## Table of crystals of space group R-3m that contain silicon: Debye temperature, elastic constant C13 and elastic constant C12

The table lists the Debye temperature, elastic constant C13 and elastic constant C12 of 13 crystals of space group R-3m that contain silicon. All values were calculated with PET-OMat-S in UPET.

```
crystal	elastic Debye temperature (K)	C13 (GPa)	C12 (GPa)
CoPt3Si8	235.3	128	112.07
HfTaSi2	271.6	133	93.15
LaCo2Si	279.7	50	42.64
NiRu3Si8	313.1	142	132.39
IrRuSi4	343.1	137	138.71
Rh4SiAs	353.5	166	134.17
InFe6Si	358.8	65	79.07
SiGe4	367.7	23	30.89
GaFe6Si	423.9	77	112.01
MgAl3Si8	431.2	42	51.82
Co3RuSi8	479.3	126	109.14
AlFe6Si	479.7	73	109.23
TiNiSi4	533.9	73	94.86
```

Of all entries, the elastic constant C13 of Rh4SiAs is highest (166 GPa). That of SiGe4 is lowest (23 GPa). The elastic constant C13 and the elastic constant C12 tend to rise together. A higher elastic constant C13 is mostly found with a higher elastic constant C12. Against this tendency, the elastic constant C12 of HfTaSi2 (93.15 GPa) is lower than that of GaFe6Si (112.01 GPa), although HfTaSi2 has a higher elastic constant C13 (133 GPa against 77 GPa). A mean elastic constant C13 of 135 GPa is obtained for the 3 crystals that contain ruthenium. The remaining crystals give 83 GPa.